Calculated distance to the site's neighbours and change in volume per atom of point defects in crystals that contain silicon

This section collects the distance to the site's neighbours and change in volume per atom of 9 point defects in crystals that contain silicon. Every value was obtained from PBEsol calculations carried out in VASP.

| crystal | crystal structure | defect | mean distance to neighbours (Å) | change in volume (%) |
|---|---|---|---|---|
| ZnSiO3 | Ibam | 12.5% In | 2.01 | 1.26 |
| CoNiSiGe | Pmm2 | 12.5% Cu | 2.45 | 0.81 |
| Si5GeSn2 | Cm | 5% Al | 2.51 | 0.66 |
| FeSi | P2_13 | 12.5% Co | 2.52 | -0.04 |
| CoSi | P2_13 | Al-doped, cell of 32 atoms | 2.54 | 0.67 |
| Pt2SiGe | Pmma | Sn-doped, cell of 32 atoms | 2.64 | 1.42 |
| Zr4Co7Si6 | Im-3m | 16.7% Sn | 2.74 | 3.86 |
| Si4Ge3Sn5 | P3m1 | Sb-doped, cell of 36 atoms | 2.75 | 1.78 |
| Si | I4_1/amd | 3.12% In | 2.76 | 2.68 |

The distance to the site's neighbours ranges from 2.01 Å for ZnSiO3 with 12.5% In to 2.76 Å for Si with 3.12% In. Sorting the crystals by distance to the site's neighbours reveals a general tendency for the change in volume per atom to be larger where the distance to the site's neighbours is larger. A counterexample is provided by FeSi with 12.5% Co, whose distance to the site's neighbours of 2.52 Å is larger than the 2.01 Å of ZnSiO3 with 12.5% In, while its change in volume per atom of -0.04 % is smaller than that of ZnSiO3 with 12.5% In, which is 1.26 %.